Here we give the minimum direct gaps for 7 crystals of space group R3m. These are calculated values, obtained with PBE in GPAW. Before these calculations, all structures were relaxed with a different method, r2SCAN. Mean atomic masses were not computed in this study but derived from the formulas.

```
crystal   mean atomic mass (u)  minimum direct gap (eV)
Cd2TeSe                    108                    0.241
Tl3AsS3                    112                    1.119
MgHgSe2                     96                    0.264
Tl3AsO3                    105                    1.949
Tl3AsSe3                   132                    0.731
ZnCdTeSe                    96                    0.698
CsBrO3                      52                    4.119
```

The minimum direct gap ranges from 0.241 eV for Cd2TeSe to 4.119 eV for CsBrO3. Across the table, the mean atomic mass does not follow the minimum direct gap in any obvious way. The 4 crystals that contain selenium have a mean minimum direct gap of 0.483 eV, compared with 2.396 eV for the rest. Down the group, the minimum direct gap falls at each step: Tl3AsO3 1.949 eV, Tl3AsS3 1.119 eV, Tl3AsSe3 0.731 eV.